Computed density of states near the Fermi level and Fermi velocity of crystals of space group R-3m

The following table gives the density of states near the Fermi level and Fermi velocity of 10 crystals of space group R-3m. The values are results of r2SCAN calculations carried out in GPAW. Structural relaxation preceded these calculations and was done with PBEsol. Only the mean atomic mass is not a computed value. It is given by the formula of each crystal.

| crystal | DOS within 0.2 eV of the Fermi level (states/eV per atom) | mean Fermi velocity (×10⁵ m/s) | mean atomic mass (u) |
|---|---|---|---|
| As | 0.4 | 16.56 | 74.9 |
| InPb | 0.4 | 12.67 | 161.0 |
| AlCu | 0.3 | 9.75 | 45.3 |
| CuSbTe2 | 0.3 | 8.71 | 110.1 |
| Ag2PSe | 0.5 | 7.47 | 81.4 |
| AuPt | 0.5 | 7.20 | 196.0 |
| RhRu | 1.0 | 6.59 | 102.0 |
| AlRh | 0.7 | 5.67 | 64.9 |
| TiNbSi2 | 0.6 | 3.84 | 49.2 |
| LiVTe2 | 0.8 | 1.46 | 78.3 |

Sorting the table by Fermi velocity shows the density of states near the Fermi level decreasing for the most part. As and AlCu do not fit the pattern. With 16.56 ×10⁵ m/s, As has a higher Fermi velocity than AlCu with 9.75 ×10⁵ m/s, yet the density of states near the Fermi level of As (0.4 states/eV per atom) is higher than that of AlCu (0.3 states/eV per atom). A further exception is InPb: its Fermi velocity of 12.67 ×10⁵ m/s is higher than the 8.71 ×10⁵ m/s of CuSbTe2, yet its density of states near the Fermi level of 0.4 states/eV per atom is higher than the 0.3 states/eV per atom of CuSbTe2.